# Table of mean nearest-neighbour distance and formation energy for crystals that contain platinum

This table collects calculated mean nearest-neighbour distance and formation energy for 6 crystals that contain platinum. All values come from rev-vdW-DF2 calculations carried out in CP2K 2026.2.

```
crystal            mean nearest-neighbour distance (Å)  formation energy (eV/atom)
Zr2PtSnS8 (C2/m)                                2.4835                     -1.0707
InPt2As (Pmn2_1)                                2.6105                     -0.3139
InPt2Sb (Pmn2_1)                                2.7283                     -0.3049
InPt2Bi (Pmn2_1)                                2.8016                     -0.2012
PdPtSe4 (P2_1/c)                                2.4707                     -0.1943
PtAs2 (CdI2 type)                               2.5564                     -0.1469
```

No crystal in the table exceeds the formation energy of PtAs2, which is -0.1469 eV/atom, and none falls below that of Zr2PtSnS8, which is -1.0707 eV/atom. Sorting the crystals by mean nearest-neighbour distance leaves the formation energy without any clear pattern.